# Computed bulk modulus and Poisson's ratio of crystals of space group P-6m2 that contain nitrogen

The table below lists the bulk modulus and Poisson's ratio of 11 crystals of space group P-6m2 that contain nitrogen, all calculated with PET-MAD-S 1.6 in UPET.

```
crystal     bulk modulus (GPa)  Poisson's ratio
TaV2N3                  291.71           0.1651
Sc2AgGeN4               150.84           0.3820
Ti4AlInN2               137.87           0.1971
Zr3HfNb4N8              243.03           0.2077
W2Mo3N5                 297.51           0.3361
Ta4NbN5                 268.86           0.1773
Sc5GaN6                 158.87           0.3079
NbMo2N3                 295.69           0.2459
TiNb2MoN4               262.84           0.1960
TiNbCN                  198.25           0.2983
HfNb3N4                 247.63           0.2049
```

Among the crystals listed, Sc2AgGeN4 has the highest Poisson's ratio, at 0.3820, while TaV2N3 has the lowest, at 0.1651. Comparing the bulk modulus with the Poisson's ratio across the table reveals no consistent pattern. TaV2N3 and W2Mo3N5 have nearly the same bulk modulus (291.71 GPa and 297.51 GPa) but clearly different Poisson's ratios (0.1651 and 0.3361).